# Table of transverse speed of sound and bulk modulus for crystals of space group I-4

I used CP2K with PBE+D3(BJ) to calculate the transverse speed of sound and bulk modulus of 6 crystals of space group I-4, and the table lists the results. Unlike the other columns, the mean atomic mass was not calculated but derived from the formula of each crystal.

| crystal | transverse speed of sound (km/s) | bulk modulus (GPa) | mean atomic mass (u) |
|---|---|---|---|
| GaPO4 | 2.44 | 26.6 | 27.45 |
| BPO4 | 4.83 | 67.6 | 17.63 |
| LiIn2CuTe4 | 1.70 | 38.4 | 101.32 |
| InTlTe5 | 1.52 | 21.8 | 136.74 |
| GaCu2BSe4 | 2.45 | 79.0 | 65.44 |
| AlGaIn2Sb4 | 2.19 | 47.0 | 101.67 |

The bulk modulus ranges from 21.8 GPa for InTlTe5 to 79.0 GPa for GaCu2BSe4. Where one crystal has a higher transverse speed of sound than another, its bulk modulus is in most cases higher too.

The tendency does not hold for GaPO4 and LiIn2CuTe4. The transverse speed of sound is 2.44 km/s for GaPO4 and 1.70 km/s for LiIn2CuTe4, so it is higher for GaPO4, whereas the bulk modulus of GaPO4 (26.6 GPa) is lower than that of LiIn2CuTe4 (38.4 GPa). The 3 crystals that contain indium have a mean bulk modulus of 35.7 GPa, and the others one of 57.7 GPa. A similar transverse speed of sound need not mean a similar bulk modulus. GaPO4 and GaCu2BSe4 have transverse speeds of sound of 2.44 km/s and 2.45 km/s, but bulk moduli of 26.6 GPa and 79.0 GPa.